## Table of work function and density of states near the Fermi level for films with (010) faces

The table contains 14 films with (010) faces together with their work function and density of states near the Fermi level, which were calculated with PBEsol in the unnamed plane-wave code.

| crystal | crystal structure | film | work function (eV) | DOS within 0.2 eV of the Fermi level (states/eV per atom) |
|---|---|---|---|---|
| ZrTi2Si3(010) | – | 12 Å, Zr at the surface | 3.27 | 0.68 |
| Ta2VC3(010) | Immm | 4.4 Å | 3.59 | 0.42 |
| TiSiGe(010) | – | 9 Å, Ge at the surface | 3.86 | 0.86 |
| InSn(010) | C2/m | 8.4 Å | 4.03 | 0.58 |
| TiNiGe2(010) | Pmn2_1 | 11.5 Å | 4.06 | 0.54 |
| Y2AlRe2Sb(010) | Amm2 | 8.4 Å | 4.13 | 0.60 |
| TaNbVWO8(010) | Imm2 | 10.2 Å | 4.19 | 0.53 |
| TaWSi4(010) | Cmmm | 12.0 Å | 4.32 | 0.41 |
| W2Si3Ge(010) | Cmmm | 4.0 Å | 4.50 | 1.04 |
| PtGe(010) | Pnma | 5.5 Å | 4.75 | 0.49 |
| NiGe(010) | Pnma | 8.6 Å | 4.75 | 0.51 |
| PdSe2(010) | Pa-3 | 9.5 Å | 4.81 | 0.41 |
| NiPdSi(010) | Amm2 | 16.9 Å | 4.96 | 0.31 |
| RuWO4(010) | Cmmm | 3.4 Å | 5.80 | 1.06 |

The density of states near the Fermi level and the work function did not appear to be related in any clear way. At the top end, the density of states near the Fermi level of RuWO4(010) was 1.06 states/eV per atom. At the bottom end was NiPdSi(010), with a density of states near the Fermi level of 0.31 states/eV per atom.